Calculated values for films that contain vanadium: mean nearest-neighbour distance, density of states near the Fermi level and surface energy

Each of the 15 films that contain vanadium in the table has been treated with PBE in VASP, and the mean nearest-neighbour distance, density of states near the Fermi level and surface energy given there are the results of these calculations.

\begin{tabular}{lrrrrr}
\hline
crystal & crystal structure & film & mean nearest-neighbour distance (Å) & DOS within 0.2 eV of the Fermi level (states/eV per atom) & surface energy (J/m²) \\
\hline
TaVO4(100) & Cmmm & 6.6 Å & 1.89 & 0.3 & 0.77 \\
HfVO4(010) & Cmmm & 6.7 Å & 1.92 & 0.3 & 0.44 \\
VO2(100) & P4\_2/mnm & 4.6 Å & 1.80 & 0.4 & 0.59 \\
Ta2VC3(110) & I4/mmm & 6.6 Å & 2.10 & 0.5 & 1.46 \\
VC(001) & rock salt & 18.8 Å & 2.04 & 0.6 & 1.18 \\
TiVSi4(110) & F222 & 4.1 Å & 2.50 & 0.7 & 1.85 \\
TiVW2N2(100) & Imm2 & 6.3 Å & 2.04 & 0.7 & 1.93 \\
Ta2VCN2(010) & Amm2 & 9.0 Å & 1.97 & 0.8 & 3.25 \\
VMoAs2(10-10) & P-3m1 & 11.4 Å & 2.47 & 0.8 & 1.28 \\
TaVC(11-20) & P3m1 & 7.6 Å & 2.03 & 0.8 & 3.31 \\
VCoSi(100) & Pnma & 8.9 Å & 2.33 & 0.9 & 3.11 \\
NbVN2(11-20) & P-6m2 & 4.3 Å & 2.01 & 0.9 & 2.80 \\
VNiPt(110) & Imm2 & 6.5 Å & 2.52 & 0.9 & 1.97 \\
VN(11-20) & WC type & 4.1 Å & 1.95 & 1.1 & 3.21 \\
VWC(100) & Pmn2\_1 & 4.4 Å & 1.99 & 1.2 & 3.41 \\
\hline
\end{tabular}

The table shows a general tendency for the density of states near the Fermi level to rise with the surface energy, even if individual crystals depart from it. A comparison of Ta2VCN2(010) with NbVN2(11-20) runs the other way. With 3.25 J/m² against 2.80 J/m², the surface energy of Ta2VCN2(010) is higher, while its density of states near the Fermi level, 0.8 states/eV per atom against 0.9 states/eV per atom, is lower.